### Point defects in crystals that contain niobium: maximum shift of a host atom and density of states near the Fermi level

The table below lists the maximum shift of a host atom and density of states near the Fermi level of 9 point defects in crystals that contain niobium, all calculated with PBEsol in Quantum ESPRESSO 7.5.

```json
[
  {"crystal": "Ti2NbMoN4", "crystal structure": "P-3m1", "defect": "Mo-on-Nb antisite, cell of 32 atoms", "max. shift of a host atom (Å)": 0.02, "DOS within 0.4 eV of the Fermi level (states/eV per atom)": 0.56},
  {"crystal": "Ti2Nb2CN3", "crystal structure": "Cmmm", "defect": "N vacancy (next to 2 Nb and 4 Ti), cell of 31 atoms", "max. shift of a host atom (Å)": 0.07, "DOS within 0.4 eV of the Fermi level (states/eV per atom)": 0.37},
  {"crystal": "ZrNb3C2N2", "crystal structure": "P3m1", "defect": "N vacancy (next to 6 Nb), cell of 31 atoms", "max. shift of a host atom (Å)": 0.10, "DOS within 0.4 eV of the Fermi level (states/eV per atom)": 0.37},
  {"crystal": "Zr3Hf2NbN6", "crystal structure": "P2/m", "defect": "N vacancy (next to 2 Hf, 2 Nb and 2 Zr), cell of 23 atoms", "max. shift of a host atom (Å)": 0.05, "DOS within 0.4 eV of the Fermi level (states/eV per atom)": 0.33},
  {"crystal": "HfNbCN", "crystal structure": "R3m", "defect": "N-on-C antisite, cell of 28 atoms", "max. shift of a host atom (Å)": 0.03, "DOS within 0.4 eV of the Fermi level (states/eV per atom)": 0.32},
  {"crystal": "ZrNbC2", "crystal structure": "R-3m", "defect": "Nb-on-Zr antisite, cell of 28 atoms", "max. shift of a host atom (Å)": 0.04, "DOS within 0.4 eV of the Fermi level (states/eV per atom)": 0.32},
  {"crystal": "Sr2TiNbO6", "crystal structure": "P4/mmm", "defect": "O vacancy (next to 2 Ti), cell of 29 atoms", "max. shift of a host atom (Å)": 0.14, "DOS within 0.4 eV of the Fermi level (states/eV per atom)": 0.31},
  {"crystal": "TiNbB4", "crystal structure": "P6/mmm", "defect": "C interstitial, cell of 25 atoms", "max. shift of a host atom (Å)": 0.16, "DOS within 0.4 eV of the Fermi level (states/eV per atom)": 0.25},
  {"crystal": "NbN", "crystal structure": "NiAs type", "defect": "N interstitial, cell of 37 atoms", "max. shift of a host atom (Å)": 0.64, "DOS within 0.4 eV of the Fermi level (states/eV per atom)": 0.21}
]
```

- At the top end of the maximum shift of a host atom range sits the N interstitial in NbN with 0.64 Å, and at the bottom end sits the Mo-on-Nb antisite in Ti2NbMoN4 with 0.02 Å.
- Crystals with a higher density of states near the Fermi level tend to have a smaller maximum shift of a host atom, though there are exceptions.
- Exceptions exist. Take the N vacancy in Ti2Nb2CN3: its density of states near the Fermi level, 0.37 states/eV per atom, is higher than that of the N-on-C antisite in HfNbCN, 0.32 states/eV per atom. Yet its maximum shift of a host atom, 0.07 Å, is larger than that of the N-on-C antisite in HfNbCN, 0.03 Å.
- The N vacancy in ZrNb3C2N2 and the Nb-on-Zr antisite in ZrNbC2 are another exception: the N vacancy in ZrNb3C2N2 has the higher density of states near the Fermi level (0.37 states/eV per atom against 0.32 states/eV per atom), yet its maximum shift of a host atom is larger (0.10 Å against 0.04 Å).